### Calculated volume per atom, Fermi velocity and formation energy of crystals that contain indium

Below are volume per atom, Fermi velocity and formation energy for 7 crystals that contain indium, as obtained from calculations with mBEEF in VASP 6.6.1.

```
crystal   structure  volume per atom (Å³)  mean Fermi velocity (×10⁵ m/s)  formation energy (eV/atom)
InAgSe2        R-3m                 22.90                             3.2                      -0.325
InPd3    Cu3Au type                 15.81                             3.7                      -0.468
InCuSe2        R-3m                 20.33                             4.3                      -0.231
InAuSe2        R-3m                 21.92                             5.9                      -0.139
InAu2        I4/mmm                 18.85                            11.7                      -0.207
InCu3    Cu3Au type                 13.54                            11.8                       0.012
InAu3    Cu3Au type                 17.87                            12.5                      -0.135
```

Formation energy and Fermi velocity tend to move together here. Crystals with a higher formation energy mostly show a higher Fermi velocity. InAgSe2 and InPd3 do not follow this tendency. InAgSe2 has the higher formation energy (-0.325 eV/atom against -0.468 eV/atom), but its Fermi velocity is lower (3.2 ×10⁵ m/s against 3.7 ×10⁵ m/s). The highest formation energy in the table belongs to InCu3 (0.012 eV/atom), the lowest to InPd3 (-0.468 eV/atom).